### Calculated density, mean nearest-neighbour distance and band gap of crystals of space group Imm2 that contain arsenic

The following table presents calculated values of the density, mean nearest-neighbour distance and band gap for 9 crystals of space group Imm2 that contain arsenic. The calculations were performed in SIESTA 5.4.2 with PBEsol.

```
crystal      density (g/cm³)  mean nearest-neighbour distance (Å)  band gap (eV)
Al2In2Sb3As              6.1                                2.756            0.0
GaIn2Sb2As               5.6                                2.624            0.0
Al3Ga2Sb4As              4.6                                2.618            0.5
TaNbAs2                 10.2                                2.608            0.0
Al2InSbAs2               4.6                                2.549            0.5
Ga2SbAs2P                4.7                                2.474            0.0
Al2GaAs3                 4.1                                2.471            1.4
GaIn2AsP2                4.9                                2.452            0.5
Al3Ga2AsP4               3.3                                2.386            1.4
```

In most cases, a higher density is accompanied by a smaller band gap. Compared with Ga2SbAs2P, GaIn2AsP2 has the higher density (4.9 g/cm³ against 4.7 g/cm³) and nevertheless the larger band gap (0.5 eV against 0.0 eV), contrary to the tendency. Among these crystals, the density is highest for TaNbAs2 (10.2 g/cm³) and lowest for Al3Ga2AsP4 (3.3 g/cm³). A mean density of 4.5 g/cm³ is found for the 6 crystals that contain gallium, compared with 7.0 g/cm³ for the rest of the table.